### Calculated minimum optical phonon frequency and density for crystals of three elements

This table gives the minimum optical phonon frequency and density of 10 crystals of three elements. The values are results of calculations with CHGNet 0.3.0 in the chgnet package.

\begin{tabular}{lrrr}
\hline
crystal & structure & min. optical phonon at Γ (cm⁻¹) & density (g/cm³) \\
\hline
LaCo2B2 & I4/mmm & 76.9 & 7.13 \\
AlInP2 & R3m & 66.6 & 3.67 \\
TaIrO4 & Cmmm & 36.8 & 10.40 \\
Ga4BiAs3 & Pmm2 & 31.0 & 5.72 \\
ZnCdTe2 & P-4m2 & 25.2 & 5.48 \\
Cd2TeSe & R3m & 13.9 & 5.45 \\
BaPd2P2 & P4/mmm & -78.1 & 6.31 \\
TaW2O8 & Cmmm & -134.4 & 8.39 \\
CrMoO6 & P4/mmm & -256.8 & 3.80 \\
ZrSO & half-Heusler & -299.4 & 4.78 \\
\hline
\end{tabular}

No clear connection between the minimum optical phonon frequency and the density can be seen here. The density reaches its maximum for TaIrO4 and its minimum for AlInP2. The two values are 10.40 g/cm³ and 3.67 g/cm³. The table reports imaginary phonon frequencies as negative numbers. A structure with an imaginary frequency is not stable in this form.